Density and volume per atom of crystals that contain copper

The table lists the density and volume per atom of 13 crystals that contain copper, calculated with PBE in the unnamed code. The mean atomic mass is not a calculated result. It follows directly from the formula.

```
crystal               structure  density (g/cm³)  mean atomic mass (u)  volume per atom (Å³)
MnCu                       R-3m             8.69                  59.2                  11.3
Cu3N                  ReO3 type             6.07                  51.2                  14.0
Ta3Cu                    I4/mmm            14.82                 151.6                  17.0
Nb2Cu                    P6/mmm             8.34                  83.1                  16.6
CuAuS3         cubic perovskite             6.27                  71.3                  18.9
Ti3Al3Cu2              P6_3/mcm             4.79                  44.0                  15.2
NbCu2               cubic Laves             8.76                  73.3                  13.9
CuCrO2             chalcopyrite             5.14                  36.9                  11.9
CuO                      P2_1/c             5.84                  39.8                  11.3
Ga3CuAg5AuSn2                P1             9.16                 103.9                  18.8
AlCu6                    P6_3/m             7.91                  58.3                  12.2
CuAg4Au7                    P-1            14.78                 156.2                  17.6
CuH2                       P4bm             3.80                  21.9                   9.6
```

The volume per atom ranges from 9.6 Å³ for CuH2 to 18.9 Å³ for CuAuS3. Compared pair by pair, the crystal whose mean atomic mass is higher usually has the larger volume per atom too. The tendency does not hold for MnCu and Ti3Al3Cu2. Although MnCu has a higher mean atomic mass (59.2 u against 44.0 u), its volume per atom of 11.3 Å³ is smaller than the 15.2 Å³ of Ti3Al3Cu2. The mean volume per atom is 18.4 Å³ among the 3 crystals that contain gold and 13.3 Å³ among the rest.